The maximum atomic spin moments of crystals that contain nickel

The table lists the maximum atomic spin moments of 15 crystals that contain nickel, calculated with PBE in FLEUR. The crystal structures were relaxed beforehand with PBEsol. The mean atomic mass requires no calculation, as the formula determines it.

```
crystal        structure  mean atomic mass (u)  max. spin moment of an atom (μB)
Ta4CoNi           P4/mmm                   140                             0.673
MnInNiAu           F-43m                   106                             3.720
Ni2Pt              P-3m1                   104                             0.777
Mn2Ni4PdPt          Pmmm                    81                             3.309
Fe5CoNiPt         P4/mmm                    74                             2.654
CoNi2Cu2Rh          P3m1                    68                             1.705
ZrHfCo2Ni2Si4       C222                    62                             0.410
FeNi3               Cmmm                    58                             2.674
FeCoNi              I4mm                    58                             2.537
Fe3Co2Ni          P4/mmm                    57                             2.758
Fe3Co2Ni            Cmmm                    57                             2.710
AlGaNi6           P4/mmm                    56                             0.201
AlCoNiCu            P4mm                    52                             1.504
Mn3NiO            P4/mmm                    48                             3.019
NiAs2O6            P-31m                    34                             1.649
```

Among these crystals, the maximum atomic spin moment of MnInNiAu is largest, at 3.720 μB. That of AlGaNi6 is smallest, at 0.201 μB. Across these crystals, the mean atomic mass does not follow the maximum atomic spin moment in any evident way. The 3 crystals that contain manganese have a mean maximum atomic spin moment of 3.349 μB, the others one of 1.688 μB.

Calculations of this kind do not establish whether all of these crystals can be synthesised, and some exist only on paper.